This table collects calculated density and mean nearest-neighbour distance for 14 crystals of space group Cmme. The method throughout is PET-OMAD-S, and the program is UPET.

```
crystal    density (g/cm³)  mean nearest-neighbour distance (Å)
PtRhPb4               13.9                                 2.90
TaW                   18.2                                 2.74
LiMg                   1.3                                 2.92
Sc2GeTe4               5.7                                 2.89
WMo                   15.0                                 2.72
Mg3SbP                 3.1                                 2.62
Na4TiP2O9              2.8                                 1.78
Al2CuRu                6.9                                 2.54
YSc2InN4               5.9                                 2.26
Mg3AsP                 2.7                                 2.60
AgAuO                 10.4                                 2.03
Zn3AsP                 5.3                                 2.45
Al2CuIr                9.7                                 2.54
Al2CoCu                6.0                                 2.48
```

The mean nearest-neighbour distance ranges from 1.78 Å for Na4TiP2O9 to 2.92 Å for LiMg. No clear connection between the mean nearest-neighbour distance and the density can be seen in these data. A similar mean nearest-neighbour distance does not guarantee a similar density. For PtRhPb4 and Sc2GeTe4 the mean nearest-neighbour distance is 2.90 Å and 2.89 Å, while the density is 13.9 g/cm³ and 5.7 g/cm³.